### Computed maximum atomic spin moment and maximum gap near the Fermi level for a set of point defects in crystals that contain manganese

The following table holds results for 10 point defects in crystals that contain manganese, namely their maximum atomic spin moment and maximum gap near the Fermi level. These were computed with HSE06 in VASP. The crystal structures used here were relaxed beforehand with r2SCAN.

| crystal | crystal structure | defect | max. spin moment of an atom (μB) | max. gap near the Fermi level (eV) |
|---|---|---|---|---|
| Mn2O3 | Ia-3 | H interstitial, cell of 41 atoms | 3.88 | 0.3 |
| Li2MnN2 | P-3m1 | 12.5% C | 3.18 | 0.9 |
| Rb2MnCl6 | Fm-3m | I-doped, cell of 36 atoms | 3.44 | 1.3 |
| MnCN2 | R-3m | Ge-doped, cell of 32 atoms | 4.54 | 1.3 |
| MnNiF6 | R-3 | Mn-on-Ni antisite, cell of 32 atoms | 4.37 | 1.3 |
| MnSb2F12 | – | 25% Sn, sheet | 4.63 | 1.8 |
| Mn2CrO4 | C2/c | N-doped, cell of 28 atoms | 4.47 | 1.8 |
| MnGeO3 | R-3 | Au-doped, cell of 40 atoms | 4.57 | 2.0 |
| MnCO3 | R-3c | Mn vacancy, cell of 39 atoms | 4.61 | 3.1 |
| MnF2 | P4_2/mnm | Ni-doped, cell of 24 atoms | 4.63 | 4.8 |

In this table, a larger maximum atomic spin moment mostly goes along with a larger maximum gap near the Fermi level. This does not hold for MnSb2F12 with 25% Sn and Au-doped MnGeO3. Although MnSb2F12 with 25% Sn has the larger maximum atomic spin moment of the two (4.63 μB against 4.57 μB), its maximum gap near the Fermi level is smaller, at 1.8 eV against 2.0 eV.